### Crystals that contain antimony: calculated minimum direct gaps

The minimum direct gaps given here for 15 crystals that contain antimony are results of PW91 calculations run in GPAW. Before these calculations, the structures were relaxed with PBEsol. The mean atomic mass follows from the chemical formula alone.

| crystal | minimum direct gap (eV) | mean atomic mass (u) |
|---|---|---|
| Al2SbP (R3m) | 0.4 | 52 |
| TaNb2SbO10 (P4mm) | 1.1 | 46 |
| AlGaSbP (Pmm2) | 0.4 | 62 |
| Li2TaSbO6 (R3) | 3.3 | 41 |
| Ga4SbAsP2 (Pmm2) | 0.4 | 67 |
| AlGa2Sb3 (P6_3mc) | 0.2 | 89 |
| AlGa2InSb4 (Pmm2) | 0.2 | 96 |
| TaSbO5 (I4mm) | 2.0 | 55 |
| Zn3AgSbO6 (R-3c) | 0.5 | 47 |
| SbO2 (C2/c) | 2.2 | 51 |
| Li2TaSbO6 (R-3) | 3.5 | 41 |
| Ta3SbO10 (P4mm) | 1.7 | 59 |
| AlSb (wurtzite) | 1.0 | 74 |
| AlGa3Sb4 (Cm) | 0.2 | 90 |
| AlGaInSb3 (Imm2) | 0.2 | 96 |

- Most crystals with a larger minimum direct gap show a lower mean atomic mass.
- Compared with Zn3AgSbO6, TaSbO5 goes against the tendency. Its minimum direct gap is larger (2.0 eV against 0.5 eV), but its mean atomic mass is higher (55 u against 47 u).
- The mean minimum direct gap is 2.3 eV for the 5 crystals that contain tantalum and 0.6 eV for the others.